Below are 7 fluorine vacancies with their gap between filled and empty levels and maximum atomic spin moment. All values are calculated: PBEsol, run in GPAW.

```
crystal    crystal structure                                     defect  gap between filled and empty levels (eV)  max. spin moment of an atom (μB)
MnFe3F8                 Cmmm  F vacancy (site 1 of 3), cell of 23 atoms                                     0.000                             4.447
Rb4VGaF12              P-3m1  F vacancy (1-fold site), cell of 35 atoms                                     0.000                             0.779
FeF2                P4_2/mnm                F vacancy, cell of 23 atoms                                     0.000                             3.498
Mg3ZnF8                 Immm  F vacancy (site 1 of 3), cell of 35 atoms                                     0.190                             0.036
BaBrF                 P4/nmm                F vacancy, cell of 23 atoms                                     0.495                             0.027
CaF2                    Pnma  F vacancy (3-fold site), cell of 23 atoms                                     0.844                             0.033
CdPtF6                   R-3                F vacancy, cell of 31 atoms                                     0.904                             0.620
```

A larger gap between filled and empty levels tends to go with a smaller maximum atomic spin moment, though not in every case. The F vacancy in CdPtF6 and the F vacancy in BaBrF go against this. The F vacancy in CdPtF6 has the larger gap between filled and empty levels (0.904 eV against 0.495 eV), yet its maximum atomic spin moment is larger: 0.620 μB against 0.027 μB.